### Table of volume per atom and density for crystals of space group P4/mmm

For 14 crystals of space group P4/mmm, the volume per atom and density were calculated with PBE in VASP and collected in the table below. The mean atomic mass came from the formula alone and needed no calculation.

```
crystal	volume per atom (Å³)	density (g/cm³)	mean atomic mass (u)
PtTeSe3	27.9	6.7	111.9
TaRuGe3	18.6	8.9	100.0
MgI2	42.8	3.6	92.7
Y	34.4	4.3	88.9
CsBi2H4	19.8	6.6	79.3
PtF2	15.5	8.3	77.7
Cu5Mo	12.6	9.1	68.9
DyMgF	22.9	5.0	68.6
AlAs4	24.3	4.5	65.3
TaNb2O5	10.1	9.2	55.8
Al6W	17.0	4.8	49.4
OsH6	5.4	8.6	28.0
LiP2	18.7	2.0	23.0
Mg3B	21.0	1.7	20.9
```

- The density ranged from 1.7 g/cm³ for Mg3B to 9.2 g/cm³ for TaNb2O5.
- The table showed a tendency for crystals of larger volume per atom to have a lower density.
- An exception was PtTeSe3: its volume per atom of 27.9 Å³ was larger than the 18.7 Å³ of LiP2, yet its density, 6.7 g/cm³, was higher than that of LiP2, 2.0 g/cm³.
- PtTeSe3 was the denser of the two even though its volume per atom was larger than that of LiP2. The reason was that its atoms were heavier on average, 111.9 u against 23.0 u.
- Another exception was found for Y and Mg3B. Although Y had the larger volume per atom, at 34.4 Å³ compared with 21.0 Å³ for Mg3B, its density (4.3 g/cm³) was higher than that of Mg3B (1.7 g/cm³).
- Y had a larger volume per atom than Mg3B and was still the denser of the two. This followed from its heavier atoms, 88.9 u on average against 20.9 u.
- TaRuGe3 and LiP2 had nearly the same volume per atom, 18.6 Å³ and 18.7 Å³, but clearly different values of density, 8.9 g/cm³ and 2.0 g/cm³.